Collected below are the ionisation energy, electron affinity and band gap of 11 films with (100) faces, obtained from PBE calculations carried out with GPAW with local orbitals. The crystal structures had been relaxed beforehand with PBEsol.

```
crystal	crystal structure	film	ionisation energy (eV)	electron affinity (eV)	band gap (eV)
Al3SbAs2(100)	Imm2	6.2 Å	5.05	4.91	0.1
VBS4(100)	I-4	5.1 Å	5.69	5.27	0.4
Cu2GeSe3(100)	Imm2	4.0 Å	4.38	3.80	0.6
Al4GaP5(100)	I-4	8.6 Å	5.44	4.75	0.7
ZrHfSe4(100)	I-4m2	5.3 Å	5.73	4.97	0.8
Ga3As2P(100)	Imm2	7.9 Å	5.01	3.90	1.1
MgZnHgTe3(100)	Imm2	6.7 Å	5.09	3.73	1.4
MgZnO2(100)	Pmn2_1	6.5 Å	5.81	3.58	2.2
SiGeO4(100)	Pmn2_1	5.6 Å	7.69	4.82	2.9
HfTiO4(100)	C2	7.3 Å	7.67	4.61	3.1
GeO2(100)	P4_12_12	5.0 Å	8.20	4.51	3.7
```

A larger band gap generally goes along with a higher ionisation energy in this table. Counter to this trend, the band gap of Ga3As2P(100) (1.1 eV) is larger than that of VBS4(100) (0.4 eV), and yet the ionisation energy of Ga3As2P(100) (5.01 eV) is lower than that of VBS4(100) (5.69 eV). Taken together, the 4 crystals that contain oxygen reach a mean ionisation energy of 7.34 eV. For the remaining crystals the mean is 5.20 eV. At the upper end of the ionisation energy values stands GeO2(100) with 8.20 eV. The lower end is held by Cu2GeSe3(100), with 4.38 eV.